Listed here are 10 crystals that contain antimony with their Debye temperature, bulk modulus, shear modulus and formation energy, all calculated at the PET-OMAD-S level using UPET 0.3.1.

```
crystal	structure	elastic Debye temperature (K)	bulk modulus (GPa)	shear modulus (GPa)	formation energy (eV/atom)
Ga3In3SbAs2P3	Cm	268.1	59.05	28	-0.182
GaIn2Sb2P	I-4m2	229.7	50.09	25	-0.106
AlTlSb2	P-4m2	186.6	44.03	19	0.045
B3SbAsP	Cm	596.9	134.57	98	0.014
In7Au4Sb	Amm2	128.3	70.27	12	-0.212
In3CuSb2Te2	P-4m2	190.2	44.95	19	-0.139
Ga2In2SbP3	Amm2	280.8	61.84	30	-0.184
Al3SbAsP	Imm2	348.9	65.36	33	-0.335
B4Sb2AsP	R3m	523.7	120.76	83	0.170
Al2In2Sb3As	Pm	224.9	48.67	22	-0.111
```

On the whole, the Debye temperature is higher where the shear modulus is higher. The highest Debye temperature belongs to B3SbAsP (596.9 K), the lowest Debye temperature to In7Au4Sb (128.3 K).